Results for crystals that contain tungsten: densities

For 13 crystals that contain tungsten, the densities were calculated with PET-OMat-S using UPET, and the results are given below. The mean atomic mass was not a result of the calculations. It followed directly from the formula.

```
crystal           density (g/cm³)  mean atomic mass (u)
Ta3NbW4 (Pmmm)              16.63                171.39
Sr2CuWS6 (Fm-3m)             4.68                 61.50
Ti2WN3 (Immm)                9.07                 53.60
Zr2VMn4W (R-3m)              9.26                 79.62
WTeO6 (R-3)                  6.57                 50.93
WMoC (I4_1md)               12.78                 97.27
TiNbWN3 (Imm2)               9.85                 61.11
VW (P4/nmm)                 13.18                117.39
NbCrWSi6 (I4mm)              6.79                 55.25
NbW2 (Fmmm)                 15.19                153.53
TiW2CN2 (Amm2)              12.24                 75.93
TiW2 (C2/m)                 14.24                138.52
NbVW2 (P2/m)                13.28                127.88
```

A higher density generally went together with a higher mean atomic mass. Ti2WN3 was an exception when compared with Sr2CuWS6. Its density was higher, 9.07 g/cm³ against 4.68 g/cm³, and yet its mean atomic mass was lower, 53.60 u against 61.50 u. Although its atoms were heavier, Sr2CuWS6 was the less dense of the two because they took up more room, with a volume per atom of 21.797 Å³ against 9.808 Å³ for Ti2WN3. Ta3NbW4 had the highest density in the table (16.63 g/cm³), and Sr2CuWS6 had the lowest density (4.68 g/cm³).